### Calculated work function and density of states near the Fermi level of films that contain tantalum

For 16 films that contain tantalum, the work function and density of states near the Fermi level were computed with PBE using VASP 6.6.1, and the results are collected in the following table.

```
crystal              crystal structure                     film  work function (eV)  DOS within 0.2 eV of the Fermi level (states/eV per atom)
Ta2Fe(001)                           –  10 Å, Fe at the surface               4.207                                                      1.556
Ti3Ta(10-10)                         –  11 Å, Ta at the surface               3.917                                                      1.294
Ti3Ta3Cu2Ru4(10-10)              P-3m1                    3.8 Å               3.927                                                      0.968
HfTaNb2C3(11-20)                   R3m                    4.8 Å               3.641                                                      0.733
TiTaAl4(010)                      Amm2                    3.9 Å               4.162                                                      0.712
TaNbCN(010)                         Cm                    7.5 Å               4.167                                                      0.688
TiTaSi2(100)                      Immm                    7.1 Å               4.040                                                      0.686
ZrTa5C6(100)                      C2/m                    4.8 Å               4.170                                                      0.674
ZrTaC2(10-10)                     R-3m                    4.7 Å               4.189                                                      0.659
Ta3Si5Ge(001)                        –  13 Å, Si at the surface               4.251                                                      0.632
TaNbC2(10-10)                     R-3m                    3.7 Å               3.688                                                      0.496
TaW2CN2(010)                      Amm2                    8.8 Å               4.617                                                      0.421
TaC(110)                             –  10 Å, Ta at the surface               3.971                                                      0.379
TaNb2C3(001)                    I4/mmm                   20.2 Å               3.615                                                      0.328
HfTa2C3(10-10)                   P-3m1                   11.1 Å               4.455                                                      0.297
Hf2Ta3C5(110)                   I4/mmm                    6.8 Å               3.426                                                      0.238
```

When the density of states near the Fermi level is compared with the work function across the table, no systematic trend emerges. For the subset of 4 crystals that contain niobium, the average work function amounts to 3.778 eV, whereas the other crystals average 4.111 eV.